# Calculated electron affinity, band gap and ionisation energy of films that contain indium

Calculated with PBE+D3 in GPAW 26.7.0, the electron affinity, band gap and ionisation energy of 9 films that contain indium are collected in the table below. The crystal structures had been relaxed with PBE before these calculations.

| crystal | crystal structure | film | electron affinity (eV) | band gap (eV) | ionisation energy (eV) |
|---|---|---|---|---|---|
| GaInAsN(11-20) | P3m1 | 7.4 Å | 4.39 | 0.32 | 4.709 |
| InCuSe2(100) | Pmn2_1 | 8.3 Å | 4.28 | 0.43 | 4.712 |
| InAs(110) | zinc blende | 6.6 Å | 4.25 | 0.57 | 4.826 |
| In3SbAsP(11-20) | P3m1 | 6.6 Å | 4.24 | 0.58 | 4.820 |
| InBSbP(11-20) | P3m1 | 7.9 Å | 3.92 | 0.80 | 4.715 |
| Ga2InSbAs2(11-20) | P3m1 | 4.3 Å | 3.77 | 1.33 | 5.095 |
| In2O3(0001) | R-3c | 7.4 Å | 5.07 | 1.52 | 6.589 |
| AlInSbP(11-20) | P3m1 | 4.3 Å | 3.54 | 1.56 | 5.101 |
| GaInAsP(11-20) | P3m1 | 4.1 Å | 3.65 | 1.89 | 5.547 |

In general, a higher ionisation energy goes with a larger band gap in this table. An exception is InAs(110) against InBSbP(11-20): InAs(110) has the higher ionisation energy of the two (4.826 eV against 4.715 eV), yet its band gap of 0.57 eV is smaller than that of InBSbP(11-20) (0.80 eV).